### Crystals of space group P3m1 and their calculated Young's modulus, bulk modulus and minimum optical phonon frequency

Below are the Young's modulus, bulk modulus and minimum optical phonon frequency of 14 crystals of space group P3m1. They were calculated with MACE-MPA-0. The program was MACE 0.3.16.

```
crystal     Young's modulus (GPa)  bulk modulus (GPa)  min. optical phonon at Γ (cm⁻¹)
In2NiCu2Au                   64.1                 111                               57
Al6CoNiRu                   105.2                 109                               72
Al2Ga3InP6                  103.3                  82                               46
GaInSbN                      53.5                  55                               60
MgCdCoO3                     74.6                 106                               31
Ge7Sn                        89.2                  67                               47
Al3CoCu                     200.7                 135                              165
AlGa4InP6                   102.0                  79                               43
MgHg2Te3                     36.5                  35                               23
CaAlCdSi2                    66.5                  49                               88
TaCoRe                      162.4                 246                               51
Si5Sn                        92.5                  76                               74
Sc4AlGaAs6                   38.0                  60                               25
AlGa3PN3                    163.8                 117                               79
```

Crystals with a higher bulk modulus mostly have a higher Young's modulus as well. In2NiCu2Au and AlGa4InP6 go against this tendency. The bulk modulus of In2NiCu2Au is higher, at 111 GPa against 79 GPa. Yet its Young's modulus is lower, at 64.1 GPa against 102.0 GPa. The Young's modulus ranges from 36.5 GPa for MgHg2Te3 to 200.7 GPa for Al3CoCu. The 4 crystals that contain cobalt have a mean Young's modulus of 135.7 GPa. The remaining crystals have a mean of 80.9 GPa.